### Computed density of states near the Fermi level and mean nearest-neighbour distance of crystals of space group Pmm2 that contain phosphorus

The table lists 8 crystals of space group Pmm2 that contain phosphorus together with their density of states near the Fermi level and mean nearest-neighbour distance. All values were calculated with PBEsol in VASP 6.6.1.

```
crystal    DOS within 0.2 eV of the Fermi level (states/eV per atom)  mean nearest-neighbour distance (Å)
In2B2AsP3                                                       0.09                               2.1713
Cu3AsP                                                          0.48                               2.2986
CoNiAsP                                                         0.59                               2.3130
TaCrMo2P4                                                       0.48                               2.4096
HfTiCuP3                                                        0.42                               2.5062
ZnPbSbP                                                         0.16                               2.5173
Hg3SbP                                                          0.35                               2.7178
Ca3BiP                                                          0.36                               2.8821
```

The density of states near the Fermi level and the mean nearest-neighbour distance show no clear relation in this table.

These results come from calculations alone. They do not show that all of the crystals can be made, and some have only ever existed on paper.